### Minimum optical phonon frequency and Debye temperature of crystals that contain titanium

For 7 crystals that contain titanium we calculated the minimum optical phonon frequency and Debye temperature with SevenNet-0, using SevenNet 0.13.0. The results are collected in the table below.

```
crystal	min. optical phonon at Γ (cm⁻¹)	elastic Debye temperature (K)
TiTaNbAl9 (Fmm2)	52.38	309
Ba2TiPbO6 (Fm-3m)	63.60	422
Sr2Ti2P2OF2 (I4/mmm)	84.56	395
TiNb3Ru4 (P4/mmm)	51.19	214
TiMoC (R3m)	204.57	495
Ti2Co2SiGe (Pmn2_1)	90.40	364
Gd3TiC (Pm-3m)	70.78	237
```

A higher minimum optical phonon frequency is, on the whole, accompanied by a higher Debye temperature. This tendency is not without exceptions. Ti2Co2SiGe has a higher minimum optical phonon frequency than Ba2TiPbO6 (90.40 cm⁻¹ against 63.60 cm⁻¹), yet its Debye temperature is lower (364 K against 422 K). TiMoC shows the highest minimum optical phonon frequency (204.57 cm⁻¹) and TiNb3Ru4 the lowest (51.19 cm⁻¹). These calculations cannot establish whether every crystal considered here can actually be synthesised. Some are known only as hypothetical structures.